## The density of states near the Fermi level and change in volume per atom of bismuth-doped crystals that contain nitrogen

Calculated with PBE in VASP 6.6.1, the density of states near the Fermi level and change in volume per atom of 13 bismuth-doped crystals that contain nitrogen are set out below.

| crystal | crystal structure | defect | DOS within 0.4 eV of the Fermi level (states/eV per atom) | change in volume (%) |
|---|---|---|---|---|
| HfN | rock salt | Bi-doped, cell of 32 atoms | 0.30 | 2.76 |
| TiNb2MoN4 | P-6m2 | Bi-doped, cell of 32 atoms | 0.54 | 3.94 |
| ZrHfCN | P4/mmm | Bi-doped, cell of 32 atoms | 0.22 | 2.56 |
| WMo3N4 | P-3m1 | Bi-doped, cell of 32 atoms | 0.41 | 3.57 |
| NbMoN2 | P6_3/mmc | Bi-doped, cell of 32 atoms | 0.32 | 3.25 |
| MoN | P6_3/mmc | Bi-doped, cell of 32 atoms | 0.43 | 3.82 |
| TaN | WC type | Bi-doped, cell of 36 atoms | 0.10 | 2.29 |
| HfTiBN | R3m | Bi-doped, cell of 28 atoms | 0.32 | 3.37 |
| HfTa2Nb4N7 | C2/m | Bi-doped, cell of 42 atoms | 0.35 | 2.82 |
| HfTi2NbN4 | P3m1 | Bi-doped, cell of 32 atoms | 0.41 | 4.25 |
| ZrHfTiN3 | P3m1 | Bi-doped, cell of 24 atoms | 0.36 | 3.45 |
| MgHf2IN3 | P4/mmm | Bi-doped, cell of 28 atoms | 0.25 | 2.10 |
| ZrTi2N3 | Immm | Bi-doped, cell of 30 atoms | 0.40 | 4.63 |

Where the change in volume per atom is larger, the density of states near the Fermi level is generally higher too. Compare Bi-doped ZrTi2N3 with Bi-doped MoN: the change in volume per atom is 4.63 % for Bi-doped ZrTi2N3 and 3.82 % for Bi-doped MoN, so larger for Bi-doped ZrTi2N3, whereas the density of states near the Fermi level of Bi-doped ZrTi2N3, 0.40 states/eV per atom, is lower than that of Bi-doped MoN, 0.43 states/eV per atom. Of the crystals listed, Bi-doped ZrTi2N3 has the largest change in volume per atom (4.63 %) and Bi-doped MgHf2IN3 the smallest change in volume per atom (2.10 %).